**Calculated distance to the site's neighbours, substitution energy and density of states near the Fermi level of point defects in crystals that contain iridium**

For 11 point defects in crystals that contain iridium, the following table gives the distance to the site's neighbours, substitution energy and density of states near the Fermi level. All values were calculated with HSE06, using the unnamed plane-wave code.

```
crystal    crystal structure                      defect  mean distance to neighbours (Å)  substitution energy (eV)  DOS within 0.4 eV of the Fermi level (states/eV per atom)
NbIr                  P4/mmm  Hf-doped, cell of 32 atoms                           2.8610                    −0.609                                                      0.649
Ba2IrO4               I4/mmm   S-doped, cell of 35 atoms                           2.3301                     1.849                                                      0.278
Ir5Sn7                  I4mm  In-doped, cell of 36 atoms                           2.7775                     0.399                                                      0.301
LaGa2PtIr               Cmme  Zn-doped, cell of 30 atoms                           2.5368                     1.009                                                      0.371
VIr                   P4/mmm  Ta-doped, cell of 32 atoms                           2.7532                    −0.530                                                      0.701
Ir3Mo               P6_3/mmc  Pt-doped, cell of 24 atoms                           2.7339                     0.451                                                      0.497
Ir3W                P6_3/mmc  Ag-doped, cell of 24 atoms                           2.7601                     2.590                                                      0.438
IrSn2               fluorite  Co-doped, cell of 24 atoms                           2.6725                     1.597                                                      0.362
BaIn9Ir2              P6/mmm  Cd-doped, cell of 24 atoms                           3.1506                     0.078                                                      0.178
BaGa6Ir               P4/mmm  La-doped, cell of 32 atoms                           3.4202                    −0.978                                                      0.302
Ti3In3Ir2              P-62m  Nb-doped, cell of 24 atoms                           2.9156                     0.964                                                      0.304
```

Ordering the crystals by density of states near the Fermi level does not bring any evident order to their distance to the site's neighbours. Looking down the column for density of states near the Fermi level, we find the highest value for Ta-doped VIr (0.701 states/eV per atom) and the lowest for Cd-doped BaIn9Ir2 (0.178 states/eV per atom). The 3 crystals that contain barium have a mean density of states near the Fermi level of 0.253 states/eV per atom, the others one of 0.453 states/eV per atom. Compare In-doped Ir5Sn7 and La-doped BaGa6Ir. Their density of states near the Fermi level is almost equal, at 0.301 states/eV per atom and 0.302 states/eV per atom, whereas the distance to the site's neighbours is 2.7775 Å for the one and 3.4202 Å for the other.

These are neutral defects, and the energies quoted assume that atoms are exchanged with the pure elements.